We compute the surface energy, ionisation energy and electron affinity of 11 films with (100) faces with r2SCAN, using the unnamed plane-wave code, and collect the results in the table.

```
crystal           crystal structure    film  surface energy (J/m²)  ionisation energy (eV)  electron affinity (eV)
ZrTiO4(100)                  Pmn2_1   5.8 Å                   0.40                   7.817                   3.222
SrCaTi2O6(100)                I-42m  10.9 Å                   1.10                   6.517                   3.503
ThSeO(100)                   P4/nmm   4.0 Å                   0.60                   6.313                   3.100
GaAg2BS4(100)                   I-4  11.0 Å                   0.73                   5.889                   4.438
Rb2SiI5Br(100)                 I4mm   3.9 Å                   0.11                   5.829                   4.474
Zn4BeTe2Se3(100)               Imm2   8.1 Å                   0.34                   5.553                   3.343
GaAlAs2(100)                 Pmn2_1   8.1 Å                   0.78                   5.450                   4.031
Mg2SbN3(100)                 Cmc2_1  10.3 Å                   1.41                   5.056                   3.068
CaRuO3(100)                    Pnma   5.5 Å                   1.39                   4.401                   4.301
Sc3GaN4(100)                 I4/mmm   9.0 Å                   1.18                   3.934                   2.651
BaY2NiO5(100)                  Immm   5.6 Å                   1.49                   3.775                   1.904
```

A higher surface energy tends to go with a lower ionisation energy in this set. An exception is SrCaTi2O6(100), whose surface energy of 1.10 J/m² is higher than that of Zn4BeTe2Se3(100) (0.34 J/m²), while its ionisation energy, 6.517 eV, is higher than that of Zn4BeTe2Se3(100), 5.553 eV. The ionisation energy reaches its maximum for ZrTiO4(100) (7.817 eV) and its minimum for BaY2NiO5(100) (3.775 eV).